Below are the formation energy and effective electron mass of 9 crystals that contain zinc, all calculated with rev-vdW-DF2 using VASP.

\begin{tabular}{lrrr}
\hline
crystal & structure & formation energy (eV/atom) & electron mass (mₑ) \\
\hline
ZnCd2F6 & Immm & -2.26 & 0.37 \\
ZnSnO2 & Aem2 & -1.37 & 0.64 \\
ZnPbO2 & P4/nmm & -1.20 & 0.25 \\
MnZnBr4 & P2/m & -1.01 & 0.93 \\
MgZn3I8 & P-3m1 & -0.93 & 0.50 \\
ZnSnO2 & P4/nmm & -1.30 & 0.37 \\
ZnGeO2 & P4/nmm & -1.18 & 0.50 \\
ZnPbTe2 & P3m1 & -0.26 & 0.30 \\
ZnSnO2 & Pm & -1.30 & 0.42 \\
\hline
\end{tabular}

At the top of the formation energy range is ZnPbTe2 with −0.26 eV/atom, and at the bottom is ZnCd2F6 with −2.26 eV/atom. In this table, the formation energy and the effective electron mass show no clear relation. Along ZnGeO2 −1.18 eV/atom, ZnSnO2 (P4/nmm) −1.30 eV/atom, ZnPbO2 −1.20 eV/atom, where one element moves down its group, the formation energy follows no steady trend.